Computed density of states near the Fermi level and distance to the site's neighbours of point defects in crystals that contain indium

The table lists density of states near the Fermi level and distance to the site's neighbours for 8 point defects in crystals that contain indium. All values were calculated with r2SCAN+rVV10 in VASP 6.6.1.

\begin{tabular}{lrrrr}
\hline
crystal & crystal structure & defect & DOS within 0.4 eV of the Fermi level (states/eV per atom) & mean distance to neighbours (Å) \\
\hline
In2Pt & antifluorite & 6.25\% Ga & 0.40 & 2.671 \\
TaInSe2 & P-6m2 & 25\% Ga & 0.37 & 3.282 \\
Mg5In2 & C2/m & 25\% Ga & 0.33 & 2.937 \\
In2GeTe4 & R3m & 25\% Br & 0.30 & 3.241 \\
In7Pt3 & Im-3m & 7.14\% Hg & 0.29 & 2.846 \\
Zr2InC & P6\_3/mmc & Sn-doped, cell of 32 atoms & 0.28 & 3.258 \\
Al2InPN2 & P3m1 & 25\% C & 0.18 & 2.081 \\
Li5In4 & P-3m1 & Cd-doped, cell of 36 atoms & 0.18 & 3.093 \\
\hline
\end{tabular}

No clear pattern links the density of states near the Fermi level to the distance to the site's neighbours in this set. TaInSe2 with 25% Ga has the largest distance to the site's neighbours in the table, at 3.282 Å. Al2InPN2 with 25% C has the smallest, at 2.081 Å.